The table below lists the mean nearest-neighbour distance, surface energy and band gap of 14 films with (110) faces that contain oxygen. All values were calculated with PBEsol in the unnamed code.

| crystal | crystal structure | film | mean nearest-neighbour distance (Å) | surface energy (J/m²) | band gap (eV) |
|---|---|---|---|---|---|
| SiGeO4(110) | C222_1 | 5.0 Å | 1.660 | 0.59 | 4.31 |
| Mg2As2O7(110) | C2/m | 15.3 Å | 1.752 | 0.57 | 3.42 |
| Mn2As2O7(110) | C2/m | 5.2 Å | 1.765 | 0.53 | 1.21 |
| VO2(110) | rutile | 12.8 Å | 1.829 | 0.39 | 0.00 |
| AlWO4(110) | C2/m | 14.5 Å | 1.874 | 1.56 | 0.78 |
| NiWO4(110) | P2/c | 3.5 Å | 1.878 | 0.81 | 0.23 |
| TaCrO4(110) | I4_1md | 7.0 Å | 1.900 | 1.35 | 0.75 |
| IrO2(110) | I4_1/amd | 8.2 Å | 1.921 | 1.68 | 0.00 |
| WO2(110) | P4_2/mnm | 7.0 Å | 1.938 | 1.62 | 0.00 |
| SnO2(110) | Pbcn | 11.0 Å | 2.022 | 1.32 | 1.15 |
| ZrTi2N2O(110) | I4mm | 4.4 Å | 2.097 | 1.28 | 0.00 |
| MgZnO2(110) | P4/mmm | 12.7 Å | 2.110 | 0.87 | 1.32 |
| ZnCdO2(110) | P4/mmm | 4.5 Å | 2.134 | 0.57 | 0.00 |
| PaSO(110) | half-Heusler | 4.2 Å | 2.245 | -0.09 | 0.00 |

The surface energy does not follow the mean nearest-neighbour distance in any clear way here.